# Table: band gap, electron affinity and ionisation energy of films that contain chlorine

Below are 7 films that contain chlorine. Their band gap, electron affinity and ionisation energy come from calculations with PBE, run in CP2K. Before these calculations, each structure had been relaxed with LDA.

```
crystal           crystal structure                     film  band gap (eV)  electron affinity (eV)  ionisation energy (eV)
CaMoS2Cl(100)                 I-4m2                    7.6 Å           0.25                    4.87                   5.111
Cs2TiIBrCl4(100)               I4mm                   11.1 Å           1.38                    4.80                   6.183
Cs2GeCl6(111)                     –  11 Å, Cs at the surface           2.30                    4.23                   6.526
CsCuGeCl6(111)                    –  11 Å, Cu at the surface           0.16                    6.59                   6.744
Li5Br2Cl3(11-20)               R-3m                    3.6 Å           4.88                    1.95                   6.823
CsAgGeCl6(111)                    –  11 Å, Ag at the surface           1.59                    5.69                   7.282
CsLiGeCl6(111)                    –  11 Å, Li at the surface           1.94                    5.77                   7.708
```

Compare the columns for band gap and electron affinity. Where the band gap is larger, the electron affinity is mostly smaller. CsLiGeCl6(111) and CaMoS2Cl(100) go against this tendency. CsLiGeCl6(111) has the larger band gap of the two (1.94 eV and 0.25 eV), but its electron affinity of 5.77 eV is larger than that of CaMoS2Cl(100), which is 4.87 eV. Of all the crystals here, CsCuGeCl6(111) has the largest electron affinity, with 6.59 eV. The smallest electron affinity is found for Li5Br2Cl3(11-20), with 1.95 eV.